Computed minimum direct gaps for crystals that contain hafnium

In VASP, with rSCAN, the minimum direct gaps were calculated for 12 crystals that contain hafnium, and the table reports the results. All calculations start from structures previously relaxed with PBE. From the formula alone follows the mean atomic mass, which is therefore not a calculated quantity.

```
crystal,minimum direct gap (eV),mean atomic mass (u)
HfSiO4 (P6_3mc),5.33,45.10
HfCO4 (Cc),4.99,42.42
CaHfO3 (cubic perovskite),4.62,53.31
ZrHfGe2O8 (I-4),4.56,45.25
HfSnO4 (I4_1/a),3.51,60.20
HfTiO4 (P2_12_12),3.00,48.39
BaHfAl2O6 (P4/mmm),2.90,46.58
HfGe2SnO8 (I-4),2.66,47.54
Hf3GeO8 (Pmmm),1.89,61.34
HfSiGe3SnN8 (Pm),1.83,46.80
HfSiC2 (P3m1),1.53,57.65
Hf2Pt2SeS7 (Cm),1.01,87.54
```

The mean atomic mass and the minimum direct gap tend to move in opposite directions: crystals with a higher mean atomic mass mostly show a smaller minimum direct gap. With a mean atomic mass of 60.20 u, HfSnO4 exceeds HfSiGe3SnN8 (46.80 u) in this respect, yet the minimum direct gap of HfSnO4, 3.51 eV, is larger than that of HfSiGe3SnN8, 1.83 eV. Another exception is CaHfO3 compared with BaHfAl2O6. Although the mean atomic mass of CaHfO3 is higher (53.31 u versus 46.58 u), its minimum direct gap (4.62 eV) is larger than that of BaHfAl2O6 (2.90 eV). The minimum direct gap ranges from 1.01 eV for Hf2Pt2SeS7 to 5.33 eV for HfSiO4. The 9 crystals that contain oxygen have a mean minimum direct gap of 3.72 eV, the others one of 1.46 eV.